A table of crystals that contain niobium with their shear modulus and Poisson's ratio

Each row is one of 8 crystals that contain niobium. The shear modulus and Poisson's ratio come from calculations with PET-OMat-S. The program was UPET 0.3.1.

\begin{tabular}{lrr}
\hline
crystal & shear modulus (GPa) & Poisson's ratio \\
\hline
NbV2Al (Ama2) & 22.4 & 0.4278 \\
NbW2C3 (P6\_3/mmc) & 72.5 & 0.3712 \\
TaNb4P5 (C2/m) & 49.4 & 0.3608 \\
NbVO5 (Cc) & 54.5 & 0.2690 \\
TaNbMoC3 (Imm2) & 175.2 & 0.2565 \\
TaNbVN3 (P-6m2) & 211.8 & 0.2286 \\
K2NbVO6 (P4/mmm) & 113.3 & 0.2215 \\
ZrTaNb2Si8 (C222) & 117.5 & 0.2051 \\
\hline
\end{tabular}

Of all the crystals here, NbV2Al has the highest Poisson's ratio: 0.4278. At the other end sits ZrTaNb2Si8, with 0.2051. Compare the shear modulus with the Poisson's ratio. In most cases the crystal whose shear modulus is higher has the lower Poisson's ratio. TaNbMoC3 is an exception. Its shear modulus is higher than that of K2NbVO6 (175.2 GPa against 113.3 GPa). Yet its Poisson's ratio is higher: 0.2565 against 0.2215.